The table lists the band gap, effective electron mass and formation energy of 9 crystals that contain sulfur. All values were calculated with PBEsol in VASP 6.6.1.

```
crystal     structure  band gap (eV)  electron mass (mₑ)  formation energy (eV/atom)
FeSeS          Pmn2_1            0.5               1.372                      -0.567
PbSO4          Pmn2_1            4.0               0.768                      -1.544
Sc2AlInS6          R3            1.3               0.675                      -1.347
LiBiS2           Amm2            0.6               0.491                      -0.638
NaLaSO         P4/nmm            3.2               0.469                      -2.356
Al3InS4            Pm            1.7               0.461                      -0.739
W3MoS12            P4            0.9               0.387                      -0.345
Zn3Te2S          C222            1.0               0.108                      -0.492
Zn6Te3Se2S         Pm            0.9               0.098                      -0.527
```

The largest value of the band gap is 4.0 eV, for PbSO4. The smallest is 0.5 eV, for FeSeS. Crystals with a larger band gap mostly have a lower formation energy. Compare Zn3Te2S and LiBiS2. Zn3Te2S has a larger band gap, 1.0 eV against 0.6 eV. Yet its formation energy is higher, -0.492 eV/atom against -0.638 eV/atom. W3MoS12 and FeSeS are another exception. W3MoS12 has the larger band gap (0.9 eV against 0.5 eV), but its formation energy is higher: -0.345 eV/atom against -0.567 eV/atom.